Table of films that contain selenium with minimum direct gap and ionisation energy

We tabulate the minimum direct gap and ionisation energy for 7 films that contain selenium. Every entry was calculated. The method is PBEsol, and the program is VASP. A separate relaxation with PBE gave the crystal structures.

```
crystal            crystal structure                     film  minimum direct gap (eV)  ionisation energy (eV)
LiGaSe2(11-20)                     –   8 Å, Se at the surface                    1.293                    5.77
CdSe(10-10)                 wurtzite                    3.8 Å                    1.689                    5.69
Ga4Se5S(010)                       –   12 Å, S at the surface                    1.226                    5.53
Ga2Se3(010)                        –  12 Å, Se at the surface                    1.225                    5.46
BeCd2Se2S(010)                  Imm2                    6.1 Å                    1.318                    5.23
Ge3TeSeS(010)                     Cm                    8.0 Å                    0.957                    4.99
GeSn2Te2Se(11-20)               P3m1                    8.7 Å                    0.775                    4.77
```

The largest minimum direct gap belongs to CdSe(10-10), with 1.689 eV. The smallest belongs to GeSn2Te2Se(11-20), with 0.775 eV. Crystals with a higher ionisation energy mostly have a larger minimum direct gap as well. This is a tendency, not a strict rule. Ga4Se5S(010) and BeCd2Se2S(010) go against this tendency. Ga4Se5S(010) has the higher ionisation energy, 5.53 eV against 5.23 eV. Yet its minimum direct gap is smaller, 1.226 eV against 1.318 eV.